**Crystals of space group I-42d and their minimum direct gap and mean nearest-neighbour distance**

This section reports the minimum direct gap and mean nearest-neighbour distance of 10 crystals of space group I-42d. The values were computed at the PBE+D3(BJ) level using SIESTA. The column of mean atomic masses is derived from the formula, not from the calculations.

| crystal | mean atomic mass (u) | minimum direct gap (eV) | mean nearest-neighbour distance (Å) |
|---|---|---|---|
| AlAgTe2 | 98 | 1.35 | 2.673 |
| AlAgSe2 | 73 | 1.42 | 2.471 |
| SnS2 | 61 | 1.51 | 2.449 |
| ZnSnP2 | 62 | 0.90 | 2.422 |
| AgGaS2 | 60 | 1.11 | 2.364 |
| AlAgS2 | 50 | 2.18 | 2.337 |
| SiS2 | 31 | 2.73 | 2.155 |
| CaGeN2 | 35 | 2.64 | 2.024 |
| MgZnO2 | 30 | 2.08 | 1.962 |
| LiBO2 | 12 | 7.50 | 1.606 |

The mean nearest-neighbour distance and the mean atomic mass tend to increase together. The tendency does not hold for SnS2 and ZnSnP2: SnS2 has the larger mean nearest-neighbour distance, 2.449 Å against 2.422 Å, but a lower mean atomic mass, 61 u against 62 u. In the sequence AlAgS2 2.337 Å, AlAgSe2 2.471 Å, AlAgTe2 2.673 Å, each replacement down the group raises the mean nearest-neighbour distance.